**Distance to the site's neighbours and change in volume per atom for a set of point defects in crystals that contain aluminium**

The following table gathers calculated distance to the site's neighbours and change in volume per atom for 9 point defects in crystals that contain aluminium. The calculations were performed in VASP 6.6.1 at the r2SCAN level.

| crystal | crystal structure | defect | mean distance to neighbours (Å) | change in volume (%) |
|---|---|---|---|---|
| NbAl5 | R-3c | W-doped, cell of 36 atoms | 2.7955 | -1.02 |
| AlIn4Sb4As | R3m | Mg-doped, cell of 30 atoms | 2.7714 | -0.68 |
| Al | I4/mmm | 1.56% Ru | 2.7428 | -0.66 |
| Al2Cu | antifluorite | 12.5% Ge | 2.4883 | 0.01 |
| AlGa2SbAs2 | Cm | 12.5% Ge | 2.4386 | 0.07 |
| AlP | zinc blende | 3.7% Br | 2.7220 | 0.60 |
| Y3Sc2Al2N7 | R3m | C-doped, cell of 42 atoms | 2.2595 | 0.62 |
| AlAs | zinc blende | 6.25% Sn | 2.6716 | 1.80 |
| AlBN2 | P-4m2 | In-doped, cell of 32 atoms | 2.0327 | 3.04 |

The extremes of distance to the site's neighbours are found in W-doped NbAl5 (2.7955 Å) and In-doped AlBN2 (2.0327 Å). A larger distance to the site's neighbours tends to go with a smaller change in volume per atom in this table. Compare AlP with 3.7% Br with Al2Cu with 12.5% Ge. With 2.7220 Å against 2.4883 Å, AlP with 3.7% Br has a larger distance to the site's neighbours, yet its change in volume per atom of 0.60 % is larger than the 0.01 % of Al2Cu with 12.5% Ge.